The table lists maximum atomic spin moment and maximum gap near the Fermi level for 10 silicon vacancies, calculated with PBE in VASP. Structure relaxation precedes these calculations and uses PBEsol.

| crystal | crystal structure | defect | max. spin moment of an atom (μB) | max. gap near the Fermi level (eV) |
|---|---|---|---|---|
| SiO2 | P4_12_12 | Si vacancy, cell of 23 atoms | 0.768 | 3.8 |
| Si3Ge3N8 | R3 | Si vacancy, cell of 27 atoms | 0.492 | 1.9 |
| Si3N4 | P31c | Si vacancy (site 2 of 2), cell of 27 atoms | 0.602 | 3.6 |
| ZrHfSi2O8 | I-4m2 | Si vacancy (site 1 of 2), cell of 35 atoms | 0.710 | 3.8 |
| Si3GeO8 | C2 | Si vacancy (site 1 of 2), cell of 23 atoms | 0.759 | 2.7 |
| SnSiO4 | P-42_1m | Si vacancy, cell of 23 atoms | 0.527 | 2.1 |
| SiGeO4 | P2_1 | Si vacancy, cell of 23 atoms | 0.799 | 1.9 |
| HfSi4GeN8 | Pm | Si vacancy (site 2 of 4), cell of 41 atoms | 0.770 | 1.8 |
| Si2GeN4 | Cc | Si vacancy (site 2 of 2), cell of 27 atoms | 0.464 | 2.4 |
| Ge2SiN4 | I-42d | Si vacancy, cell of 27 atoms | 0.482 | 1.7 |

In this set, maximum gaps near the Fermi level do not follow maximum atomic spin moments in any clear way. With almost equal maximum atomic spin moments (0.759 μB and 0.770 μB), the Si vacancy in Si3GeO8 and the Si vacancy in HfSi4GeN8 still differ clearly in maximum gap near the Fermi level: 2.7 eV against 1.8 eV. The 6 crystals that contain germanium have a mean maximum gap near the Fermi level of 2.1 eV, the rest 3.3 eV.